Using PBE in VASP, we calculated the density of states near the Fermi level, density and volume per atom of 9 crystals of space group P6_3/mmc, and the results are collected in the table below. The mean atomic mass needs no calculation of this kind, as it follows from the formula alone.

| crystal | DOS within 0.2 eV of the Fermi level (states/eV per atom) | density (g/cm³) | volume per atom (Å³) | mean atomic mass (u) |
|---|---|---|---|---|
| AlPbO2 | 0.26 | 5.6 | 19.679 | 66.55 |
| LiPt2Sn | 0.40 | 11.9 | 18.064 | 128.95 |
| NiRe3 | 0.41 | 18.5 | 13.824 | 154.33 |
| CsScCl3 | 0.46 | 3.1 | 30.352 | 56.84 |
| In | 0.49 | 6.9 | 27.514 | 114.82 |
| ScAu3 | 0.52 | 14.3 | 18.505 | 158.97 |
| GaPb3 | 0.56 | 9.8 | 29.309 | 172.83 |
| MnGaPt | 0.60 | 11.7 | 15.102 | 106.58 |
| NaSb | 0.75 | 3.2 | 37.542 | 72.38 |

NaSb has the largest volume per atom in the table, 37.542 Å³, and NiRe3 the smallest volume per atom, 13.824 Å³. Where the density is higher, the volume per atom is usually smaller.

One pair that breaks the pattern is ScAu3 and MnGaPt. Although ScAu3 has a higher density (14.3 g/cm³, compared with 11.7 g/cm³ for MnGaPt), its volume per atom is larger (18.505 Å³, compared with 15.102 Å³). Because density is the mean atomic mass divided by the volume per atom, heavier atoms can compensate for a looser packing. That is what happens with ScAu3: its atoms average 158.97 u, against 106.58 u for MnGaPt, so it is the denser crystal despite its larger volume per atom.